### A survey of electron affinity, ionisation energy and band gap in films with (100) faces

For 11 films with (100) faces, we collect here the electron affinity, ionisation energy and band gap as calculated with PW91 using GPAW. The structures used here come from a prior relaxation with PBE.

```
crystal,crystal structure,film,electron affinity (eV),ionisation energy (eV),band gap (eV)
Pb3TeSe2(100),Immm,4.5 Å,3.32,4.5,1.199
Cu3I2Br(100),Imm2,6.3 Å,2.92,4.6,1.647
MgCu2O3(100),Pmmn,8.1 Å,4.43,4.6,0.163
Sc2GeTe2Se2(100),Imm2,8.5 Å,4.13,4.7,0.565
GaInAsP(100),Pmn2_1,8.3 Å,3.98,5.2,1.230
Ga5AsP4(100),Imm2,7.9 Å,4.07,5.3,1.282
Al3Ga2As2P3(100),Imm2,5.9 Å,5.02,5.5,0.473
GaAlN2(100),Pca2_1,13.7 Å,3.57,5.7,2.143
HfO2(100),P4_2/nmc,10.8 Å,2.31,6.0,3.727
Ta2O5(100),Cmmm,5.8 Å,4.13,6.2,2.038
SiGeO4(100),Cmmm,12.3 Å,5.55,8.1,2.553
```

Looking down the table, the crystals with a larger band gap mostly show a higher ionisation energy as well. Not every crystal follows this pattern. Compare Cu3I2Br(100) and Al3Ga2As2P3(100), whose band gap values are 1.647 eV and 0.473 eV, respectively. Although the band gap of Cu3I2Br(100) is larger, its ionisation energy (4.6 eV) is lower than that of Al3Ga2As2P3(100) (5.5 eV). Splitting the table helps here: the 4 crystals that contain oxygen average 2.120 eV in band gap, the remaining ones 1.220 eV.